**Calculated transverse speed of sound and minimum optical phonon frequency of crystals of space group P4/mmm**

Below are 7 crystals of space group P4/mmm with their transverse speed of sound and minimum optical phonon frequency, each calculated with PET-MAD-S 1.6 using UPET.

| crystal | transverse speed of sound (km/s) | min. optical phonon at Γ (cm⁻¹) |
|---|---|---|
| Al3CuRu2 | 3.74 | 120.5 |
| Nb2RuMo | 2.88 | 118.4 |
| InPt6Bi | 1.78 | 60.0 |
| BaYSe2F | 2.57 | 45.8 |
| Al2SbAs | 2.63 | −88.2 |
| CdSnTeS | 2.10 | −132.5 |
| WMoO6 | 4.51 | −339.7 |

The transverse speed of sound and the minimum optical phonon frequency do not show any clear connection across these crystals. In this table, Al3CuRu2 has the highest minimum optical phonon frequency, at 120.5 cm⁻¹, and WMoO6 the lowest, at −339.7 cm⁻¹. A word on reading the phonon table: frequencies are imaginary wherever a negative number is shown, and that tells us the structure is unstable in this form.